Results for crystals that contain tungsten: shear modulus and mean nearest-neighbour distance

For 12 crystals that contain tungsten, the shear modulus and mean nearest-neighbour distance were calculated with MACE-MPA-0 using MACE, and the results are collected in the table below. The mean atomic mass column is taken from the formula rather than from the calculations.

```json
[
  {"crystal": "FeCoW2O8", "structure": "P2", "shear modulus (GPa)": 48.4, "mean nearest-neighbour distance (Å)": 1.932, "mean atomic mass (u)": 50.87},
  {"crystal": "NbW4", "structure": "Fmmm", "shear modulus (GPa)": 127.0, "mean nearest-neighbour distance (Å)": 2.747, "mean atomic mass (u)": 165.65},
  {"crystal": "NbWSi4", "structure": "Cmmm", "shear modulus (GPa)": 164.0, "mean nearest-neighbour distance (Å)": 2.637, "mean atomic mass (u)": 64.85},
  {"crystal": "NbW2MoC4", "structure": "Cmm2", "shear modulus (GPa)": 171.8, "mean nearest-neighbour distance (Å)": 2.199, "mean atomic mass (u)": 75.57},
  {"crystal": "TaNbRuW", "structure": "F-43m", "shear modulus (GPa)": 111.7, "mean nearest-neighbour distance (Å)": 2.770, "mean atomic mass (u)": 139.69},
  {"crystal": "NbW4Mo", "structure": "C2/m", "shear modulus (GPa)": 132.1, "mean nearest-neighbour distance (Å)": 2.762, "mean atomic mass (u)": 154.04},
  {"crystal": "HfWTe2Se2", "structure": "P2/m", "shear modulus (GPa)": 17.2, "mean nearest-neighbour distance (Å)": 2.664, "mean atomic mass (u)": 129.25},
  {"crystal": "W2Mo3N5", "structure": "P-6m2", "shear modulus (GPa)": 203.7, "mean nearest-neighbour distance (Å)": 2.171, "mean atomic mass (u)": 72.56},
  {"crystal": "W2Mo5", "structure": "C2/m", "shear modulus (GPa)": 124.2, "mean nearest-neighbour distance (Å)": 2.733, "mean atomic mass (u)": 121.06},
  {"crystal": "Pt3Ir5WMo7", "structure": "Pm", "shear modulus (GPa)": 161.0, "mean nearest-neighbour distance (Å)": 2.709, "mean atomic mass (u)": 150.11},
  {"crystal": "WMo", "structure": "CsCl type", "shear modulus (GPa)": 138.8, "mean nearest-neighbour distance (Å)": 2.740, "mean atomic mass (u)": 139.90},
  {"crystal": "VWCN", "structure": "Pmm2", "shear modulus (GPa)": 128.7, "mean nearest-neighbour distance (Å)": 2.118, "mean atomic mass (u)": 65.20}
]
```

The highest shear modulus in the table belongs to W2Mo3N5, at 203.7 GPa, and the lowest to HfWTe2Se2, at 17.2 GPa. Within this set, knowing the mean nearest-neighbour distance of a crystal says little about its shear modulus.